### Distance to the site's neighbours and substitution energy in point defects in crystals that contain oxygen, computed values

For 10 point defects in crystals that contain oxygen, distance to the site's neighbours and substitution energy were computed using PET-OMat-S+D3(BJ) in UPET 0.3.1, and the results are collected below.

| crystal | crystal structure | defect | mean distance to neighbours (Å) | substitution energy (eV) |
|---|---|---|---|---|
| SiO2 | C2 | Al-doped, cell of 24 atoms | 1.76 | 2.38 |
| ZrHf3O8 | I-42m | Ta-doped, cell of 48 atoms | 1.93 | 2.43 |
| TaInO4 | P2/c | Ir-doped, cell of 24 atoms | 1.99 | 8.73 |
| ZrTiO4 | I-4m2 | Ta-doped, −1% biaxial strain in the (001) plane, cell of 30 atoms | 1.99 | 0.55 |
| LaAlO3 | R-3c | Sn-doped, cell of 40 atoms | 2.03 | 5.43 |
| AlGaO3 | R3c | Sn-doped, cell of 40 atoms | 2.07 | 2.23 |
| In2Si2O7 | C2/m | Zr-doped, cell of 44 atoms | 2.11 | -4.47 |
| ScZnInO4 | R3m | Sn-doped, cell of 28 atoms | 2.16 | 0.50 |
| Y2O3 | C2/m | Ta-doped, cell of 45 atoms | 2.29 | 4.68 |
| MgH2O2 | – | Cd-doped, sheet, cell of 35 atoms | 2.31 | 3.85 |

For these entries, substitution energy and distance to the site's neighbours appear unrelated. At 2.31 Å, the distance to the site's neighbours of Cd-doped MgH2O2 is the largest in the set, while Al-doped SiO2 sits at the bottom with 1.76 Å.

All defects here are neutral, and energies refer to atoms exchanged with the pure elements.